Crystals of space group R3m that contain arsenic: band gap and lattice parameter a

ABINIT calculations at the PBE level gave the band gap and lattice parameter a of the 7 crystals of space group R3m that contain arsenic listed here.

```
crystal  band gap (eV)  a (Å)
Ga2SbAs            0.0  4.236
In2SbAs            0.0  4.536
GaInAs2            0.0  4.225
Mg2AsCl            0.0  4.385
AlInAs2            0.3  4.210
Al2SbAs            0.4  4.226
GaAlAs2            0.7  4.060
```

In2SbAs has the largest lattice parameter a in the table (4.536 Å), and GaAlAs2 has the smallest (4.060 Å). Crystals with a larger band gap mostly have a smaller lattice parameter a. Al2SbAs runs against this: its band gap is larger than that of GaInAs2 (0.4 eV against 0.0 eV), but its lattice parameter a is larger (4.226 Å against 4.225 Å).